### Table of formation energy and volume per atom for crystals that contain lead

The following data cover 9 crystals that contain lead. Their formation energy and volume per atom were calculated with PBEsol, using the unnamed plane-wave code. The mean atomic mass is not a calculated result but follows from the formula.

| crystal | structure | mean atomic mass (u) | formation energy (eV/atom) | volume per atom (Å³) |
|---|---|---|---|---|
| HoOs2Pb2 | I4/mmm | 192 | 0.631 | 22.4 |
| MoPb2 | I4/mmm | 170 | 0.597 | 21.5 |
| Pb3SeS2 | Immm | 127 | -0.550 | 26.6 |
| Mg2ZnPb2 | P2/c | 106 | 0.071 | 25.0 |
| HfAg2PbO4 | P-3m1 | 83 | -1.250 | 16.0 |
| Si5Ge5Pb2 | P3m1 | 76 | 0.193 | 24.1 |
| PbZrO3 | cubic perovskite | 69 | -2.481 | 14.2 |
| Ru2SnPbO6 | P4/mmm | 62 | -0.937 | 12.1 |
| PbTiO3 | cubic perovskite | 61 | -2.367 | 12.0 |

Crystals with a higher mean atomic mass tend to have a larger volume per atom as well. The tendency does not hold for HoOs2Pb2 and Pb3SeS2. Here the crystal with the higher mean atomic mass, HoOs2Pb2 (192 u against 127 u), has the smaller volume per atom (22.4 Å³ against 26.6 Å³). Taking the 4 crystals that contain oxygen separately gives a mean volume per atom of 13.6 Å³, while the remaining crystals average 23.9 Å³.